Listed below are 9 point defects in crystals that contain indium with their maximum shift of a host atom, defect formation energy and outward shift of the neighbours, as obtained from r2SCAN calculations in VASP.

```
crystal,crystal structure,defect,max. shift of a host atom (Å),defect formation energy (eV),mean outward shift of neighbours (Å)
YInO3,R32,"Y vacancy, cell of 29 atoms",0.297,14.2,0.15
InN,wurtzite,"In vacancy, cell of 35 atoms",0.265,6.5,0.23
Mg3In2SiO8,Cm,"O vacancy (site 6 of 8), cell of 27 atoms",0.493,5.2,0.33
AlGa2InO6,R3,"In-on-Al antisite, cell of 40 atoms",0.229,4.3,0.17
Al5InP6,C222,"In-on-P antisite (next to 4 Al), cell of 24 atoms",0.236,4.2,0.22
InBi2SbTe6,–,"Te vacancy (next to 2 Bi and 1 In), sheet, cell of 19 atoms",0.525,1.4,0.00
InAgS2,I-42d,"Ag vacancy, cell of 31 atoms",0.130,1.3,-0.12
LiIn,CsCl type,"Li-on-In antisite, cell of 32 atoms",0.042,0.8,0.00
Al3Ga2In3N8,P3m1,"Al-on-Ga antisite (site 2 of 2), cell of 48 atoms",0.061,-1.9,-0.05
```

Where the defect formation energy is higher, the outward shift of the neighbours is mostly larger as well. Against the trend, the Y vacancy in YInO3, although its defect formation energy (14.2 eV) is higher than that of the O vacancy in Mg3In2SiO8 (5.2 eV), has an outward shift of the neighbours of 0.15 Å, which is smaller than the 0.33 Å of the O vacancy in Mg3In2SiO8. The outward shift of the neighbours is largest for the O vacancy in Mg3In2SiO8 (0.33 Å) and smallest for the Ag vacancy in InAgS2 (−0.12 Å). The 3 crystals that contain oxygen have a mean outward shift of the neighbours of 0.22 Å, the remaining ones a mean of 0.05 Å. Defect energies are for neutral defects, with atoms exchanged with the pure elements.